### Table of maximum atomic spin moment and gap between filled and empty levels for point defects in crystals that contain antimony

For each of 10 point defects in crystals that contain antimony the table gives maximum atomic spin moment and gap between filled and empty levels from HSE06 calculations run in VASP. Relaxation of the structures had been done earlier, with PBEsol.

```
crystal   crystal structure                                                                defect  max. spin moment of an atom (μB)  gap between filled and empty levels (eV)
NaSbO3                  R-3                                          Sb vacancy, cell of 39 atoms                             0.678                                      1.26
InSb            zinc blende                                                              6.25% Gd                             6.938                                      0.68
K5CuSb2                R-3m  Ge-doped, +1.2% biaxial strain in the (0001) plane, cell of 32 atoms                             0.220                                      0.61
BiSbTe3                   –                                                       14.3% Si, sheet                             0.161                                      0.44
Al3Sb2P                Imm2                                            Sn-doped, cell of 30 atoms                             0.161                                      0.38
Cd2Sb2O7              Fd-3m                                          Sb vacancy, cell of 43 atoms                             0.768                                      0.28
In2SbAs                P3m1                                     Sb interstitial, cell of 37 atoms                             0.162                                      0.11
GaAlSb2                P3m1                     Sb-on-Ga antisite (site 3 of 3), cell of 36 atoms                             0.000                                      0.08
SrMg2Sb2              P-3m1                            close pair of Al dopants, cell of 30 atoms                             0.000                                      0.00
Al6SbAs5               P31m                            As vacancy (site 2 of 2), cell of 35 atoms                             0.111                                      0.00
```

On the whole, the maximum atomic spin moment is larger for crystals whose gap between filled and empty levels is larger. An exception: Ge-doped K5CuSb2 has a larger gap between filled and empty levels than the Sb vacancy in Cd2Sb2O7 (0.61 eV against 0.28 eV), yet its maximum atomic spin moment is smaller (0.220 μB against 0.768 μB).